All values in the table are calculated. They cover the lattice parameter c and density of 16 crystals with the wurtzite structure and come from SevenNet-l3i5 runs in SevenNet 0.13.0.

\begin{tabular}{lrr}
\hline
crystal & c (Å) & density (g/cm³) \\
\hline
SiPb & 7.4043 & 6.095 \\
AlSb & 7.2315 & 4.080 \\
CdSe & 7.1798 & 5.301 \\
InAs & 7.1245 & 5.332 \\
GeSn & 7.1093 & 5.450 \\
InP & 6.8870 & 4.575 \\
ZnSe & 6.6748 & 5.052 \\
BeTe & 6.6603 & 4.947 \\
CuBr & 6.6059 & 5.153 \\
GaP & 6.3872 & 3.996 \\
LiCl & 6.2713 & 1.662 \\
MoN & 6.2187 & 7.576 \\
NbN & 6.0735 & 6.605 \\
BeS & 5.6957 & 2.332 \\
BP & 5.3092 & 2.952 \\
ZnO & 5.3028 & 5.442 \\
\hline
\end{tabular}

Of these crystals, MoN has the highest density, at 7.576 g/cm³, whilst LiCl has the lowest density, at 1.662 g/cm³. The values give no clear sign that density and lattice parameter c are connected in this set. GeSn and ZnO are close in density, 5.450 g/cm³ against 5.442 g/cm³, but not in lattice parameter c, 7.1093 Å against 5.3028 Å.